For 7 crystals of three elements, the density and volume per atom were calculated with SevenNet-l3i5+D3(BJ) using SevenNet, and the results are collected in the following table.

| crystal | structure | density (g/cm³) | volume per atom (Å³) |
|---|---|---|---|
| TiSi3O8 | Immm | 4.253 | 8.5 |
| Cs2NiO2 | I4/mmm | 4.483 | 26.4 |
| MgZn3Te4 | P3m1 | 5.133 | 29.6 |
| SnPbAs2 | R3m | 5.928 | 33.3 |
| AlIn3N4 | Pm | 6.205 | 14.3 |
| Sb4Te3Se3 | Cm | 6.389 | 28.8 |
| HfSeS | P2_1/m | 6.937 | 23.1 |

Of all the entries, TiSi3O8 shows the lowest density and HfSeS the highest, with values of 4.253 g/cm³ and 6.937 g/cm³ respectively. For the crystals listed, the density and the volume per atom appear to vary independently of each other. The relation used here is simple: density equals mean atomic mass over volume per atom. A factor of 1.6605 converts the value from u per Å³ to g/cm³.